Density, volume per atom and band gap for crystals of space group P3m1

For 8 crystals of space group P3m1, density, volume per atom and band gap were calculated with revPBE, using GPAW.

| crystal | density (g/cm³) | volume per atom (Å³) | band gap (eV) |
|---|---|---|---|
| HfTaCN | 13.704 | 11.676 | 0.0 |
| TaVN | 11.007 | 12.366 | 0.0 |
| Y2MgAu2Sn | 8.101 | 24.420 | 0.0 |
| SiGePb2C4 | 7.748 | 15.087 | 0.3 |
| InAlN2 | 5.242 | 13.450 | 0.9 |
| VGaC2 | 4.702 | 12.773 | 0.0 |
| SiC | 3.116 | 10.684 | 1.8 |
| AlBP2 | 2.522 | 16.416 | 0.6 |

The band gap and the density tend to move in opposite directions: a larger band gap mostly comes with a lower density. The trend fails for SiGePb2C4 against VGaC2. Band gap: 0.3 eV and 0.0 eV. Density: 7.748 g/cm³ and 4.702 g/cm³. So SiGePb2C4 has the larger band gap, yet its density is higher. Measured band gaps are usually larger than those calculated with revPBE.